# Crystals of space group P4mm: minimum direct gap, lattice parameter c and mean nearest-neighbour distance

For 7 crystals of space group P4mm we calculated the minimum direct gap, lattice parameter c and mean nearest-neighbour distance with LDA+U, running SIESTA, and the results are summarised below. Note on the columns: the mean atomic mass is taken from the formula, not calculated.

| crystal | mean atomic mass (u) | minimum direct gap (eV) | c (Å) | mean nearest-neighbour distance (Å) |
|---|---|---|---|---|
| ZrTi2Pb3O9 | 63.50 | 2.087 | 12.152 | 2.0679 |
| Ti2SnPb3O9 | 65.34 | 2.167 | 12.067 | 2.0696 |
| HfTi2Pb3O9 | 69.32 | 2.056 | 12.032 | 2.0703 |
| CaZrPb2O6 | 64.17 | 1.721 | 8.747 | 2.1362 |
| CaTiPb2O6 | 59.83 | 1.776 | 8.746 | 2.0761 |
| CaHfPb2O6 | 72.90 | 1.740 | 8.699 | 2.1314 |
| HfTiPb2O6 | 73.68 | 2.122 | 8.087 | 2.0849 |

In most cases a crystal with a larger minimum direct gap has a smaller mean nearest-neighbour distance. One exception is HfTiPb2O6, whose minimum direct gap of 2.122 eV is larger than the 2.056 eV of HfTi2Pb3O9, whilst its mean nearest-neighbour distance, 2.0849 Å, is larger than 2.0703 Å.

At the top end, Ti2SnPb3O9 reaches a minimum direct gap of 2.167 eV, and at the bottom end CaZrPb2O6 has 1.721 eV. The minimum direct gap along CaTiPb2O6 1.776 eV, CaZrPb2O6 1.721 eV, CaHfPb2O6 1.740 eV, in which only one element changes down its group, follows no single direction. Splitting the table, the 3 crystals that contain calcium give a mean minimum direct gap of 1.746 eV, the remainder 2.108 eV.